What follows is a table of 10 crystals that contain antimony. For each, the bulk modulus, volume per atom and density come from calculations with PET-MAD-S 1.6+D3(BJ), carried out in UPET.

```
crystal        structure  bulk modulus (GPa)  volume per atom (Å³)  density (g/cm³)
Bi2Sb2Te2Se3S         Pm                  35                  29.2              6.7
Ga4SbAs2P             Cm                  65                  23.2              5.2
Sb2Te3              Pnma                  21                  33.5              6.2
BiSbTeSe2           P2/m                  35                  29.7              6.9
ScSbTeSe2           P2/m                  32                  27.4              5.5
Sb4Te2Se3S            Cm                  30                  28.6              5.9
Al6Sb2As3P          Pmm2                  65                  24.2              3.8
AlGaIn3Sb5            Cm                  46                  32.0              5.4
B6Sb                R-3m                 179                  10.1              4.4
Ga6SbAsP4             Pm                  72                  21.6              4.7
```

The volume per atom and the bulk modulus are broadly linked in an inverse way, in that crystals with a larger volume per atom mostly show a lower bulk modulus. The tendency does not hold everywhere. Compared with ScSbTeSe2, AlGaIn3Sb5 has a larger volume per atom (32.0 Å³ against 27.4 Å³) but a higher bulk modulus (46 GPa against 32 GPa).